This table holds distance to the site's neighbours, change in volume per atom and substitution energy of 16 point defects in crystals that contain vanadium, all worked out by calculation in the unnamed code with r2SCAN.

```
crystal    crystal structure                      defect  mean distance to neighbours (Å)  change in volume (%)  substitution energy (eV)
TiV3Al2C2               P3m1  Ge-doped, cell of 32 atoms                            2.809                -0.281                       0.2
V                        bcc  Ti-doped, cell of 32 atoms                            2.652                 0.801                       0.3
V3Ni                   Pm-3n  Mo-doped, cell of 32 atoms                            2.720                 0.700                       0.4
VAl3                  I4/mmm  Si-doped, cell of 36 atoms                            2.714                -0.567                       0.4
VSi2                  P6_422  As-doped, cell of 27 atoms                            2.595                 0.821                       0.6
Nb4VSe8             P6_3/mmc   I-doped, cell of 26 atoms                            2.783                 1.284                       0.7
V3Ge                   Pm-3n  Ga-doped, cell of 32 atoms                            2.663                 0.185                       0.7
TaV4Cr                 F-43m  Zr-doped, cell of 24 atoms                            2.960                 1.381                       0.9
V5SiB2                I4/mcm  Hf-doped, cell of 32 atoms                            2.367                 2.454                       1.1
VAlFe2               Heusler  Zn-doped, cell of 32 atoms                            2.496                 1.182                       1.1
V3GeN                   Cmcm   C-doped, cell of 30 atoms                            2.011                 0.198                       1.2
V3Pt                   Pm-3n  Co-doped, cell of 32 atoms                            2.606                -1.206                       1.3
TaVC2                   R-3m   W-doped, cell of 28 atoms                            2.187                -0.484                       1.7
V5S4                    I4/m  Te-doped, cell of 27 atoms                            2.641                 2.778                       2.3
VO2                 P4_2/mnm  Sn-doped, cell of 24 atoms                            2.045                 3.209                       2.8
CaV2O5                  Pmmn  Fe-doped, cell of 32 atoms                            1.770                -0.082                       3.4
```

Of the crystals listed, Zr-doped TaV4Cr has the largest distance to the site's neighbours (2.960 Å). The smallest belongs to Fe-doped CaV2O5 (1.770 Å). On the whole, the distance to the site's neighbours is smaller where the substitution energy is higher. Zr-doped TaV4Cr goes against this. Its substitution energy is higher than that of Ti-doped V (0.9 eV against 0.3 eV), yet its distance to the site's neighbours is larger (2.960 Å against 2.652 Å). A further exception is Te-doped V5S4 against Hf-doped V5SiB2. Its substitution energy is higher, 2.3 eV to 1.1 eV, but its distance to the site's neighbours, 2.641 Å, is larger than the 2.367 Å of Hf-doped V5SiB2. The energies refer to neutral defects and to exchange of atoms with the pure elements.